### Calculated volume per atom and maximum zone-centre phonon frequency without LO shift of crystals of two elements

Using UPET with PET-OMat-S, I calculated the volume per atom and maximum zone-centre phonon frequency without LO shift of 12 crystals of two elements, and these are the values.

| crystal | volume per atom (Å³) | max. phonon at Γ, no LO shift (cm⁻¹) |
|---|---|---|
| HfCu3 (P6_3/mmc) | 14.56 | 207.0 |
| BAs (wurtzite) | 14.00 | 691.4 |
| TiAl (CsCl type) | 16.12 | 313.7 |
| ZrOs (CsCl type) | 17.71 | 171.1 |
| Si7Ge (Pm) | 20.77 | 496.3 |
| RhSb3 (Im-3) | 25.69 | 219.0 |
| LiZn (CsCl type) | 14.70 | 334.7 |
| In2Ag (antifluorite) | 25.30 | 114.6 |
| Th2Ag (I4/mcm) | 28.27 | 150.7 |
| In2Ge (antifluorite) | 27.12 | 97.6 |
| LiCd (Fd-3m) | 19.22 | 305.1 |
| AuPb (NiAs type) | 26.58 | 101.9 |

Th2Ag has the largest volume per atom in the table (28.27 Å³), and BAs has the smallest volume per atom (14.00 Å³). As a tendency, the crystals whose volume per atom is larger have a lower maximum zone-centre phonon frequency without LO shift. Compared with HfCu3, Si7Ge has a larger volume per atom (20.77 Å³ against 14.56 Å³) and still a maximum zone-centre phonon frequency without LO shift that is higher (496.3 cm⁻¹ against 207.0 cm⁻¹).